### Table of effective hole mass and mean nearest-neighbour distance for crystals that contain thallium

For 13 crystals that contain thallium, effective hole mass and mean nearest-neighbour distance were calculated with r2SCAN using the unnamed plane-wave code. The results are listed below.

\begin{tabular}{lrr}
\hline
crystal & hole mass (mₑ) & mean nearest-neighbour distance (Å) \\
\hline
Tl2ICl (P4/mmm) & 0.3 & 3.399 \\
TlAgTe (P4/nmm) & 0.4 & 3.101 \\
TlAgTe (Cmcm) & 0.4 & 3.092 \\
K2TlBi3S6 (C2/m) & 0.5 & 2.929 \\
Tl4SeS3 (Fmm2) & 0.5 & 2.799 \\
InTl3S4 (I422) & 0.5 & 2.774 \\
InTlS2 (I222) & 0.6 & 2.718 \\
InTlS2 (I4/mcm) & 0.6 & 2.711 \\
ZnTlF3 (cubic perovskite) & 1.7 & 2.231 \\
YTlO3 (R32) & 1.9 & 2.225 \\
ZnInTlO4 (R3m) & 0.5 & 2.075 \\
Tl2SiF6 (Fm-3m) & 1.2 & 1.991 \\
Al2TlAgF8 (I4/mmm) & 1.2 & 1.967 \\
\hline
\end{tabular}

In most pairs of crystals, the one with the larger effective hole mass has the smaller mean nearest-neighbour distance. Compare InTlS2 (I222) and ZnInTlO4: InTlS2 (I222) has the larger effective hole mass (0.6 mₑ, 0.5 mₑ), yet its mean nearest-neighbour distance of 2.718 Å is larger than that of ZnInTlO4, 2.075 Å.